### Data for crystals that contain sulfur: volume per atom and elastic constant C11

Listed here are the volume per atom and elastic constant C11 of 6 crystals that contain sulfur, each value calculated with LDA in VASP 6.6.1.

```
crystal                    volume per atom (Å³)  C11 (GPa)
Sn2SeS (P4/mmm)                          24.466     103.63
Na2S (antifluorite)                      21.634      61.05
SrGeS3 (cubic perovskite)                21.093     140.93
NaMoS3 (cubic perovskite)                20.227     159.72
Zn5TeS4 (I-4m2)                          20.191     135.47
WS2 (P6_3/mmc)                           17.201     262.01
```

Crystals with a larger volume per atom mostly have a lower elastic constant C11. I note Sn2SeS and Na2S as one departure from the rule. The volume per atom of Sn2SeS (24.466 Å³) is larger than that of Na2S (21.634 Å³), and still its elastic constant C11, 103.63 GPa, is higher than 61.05 GPa.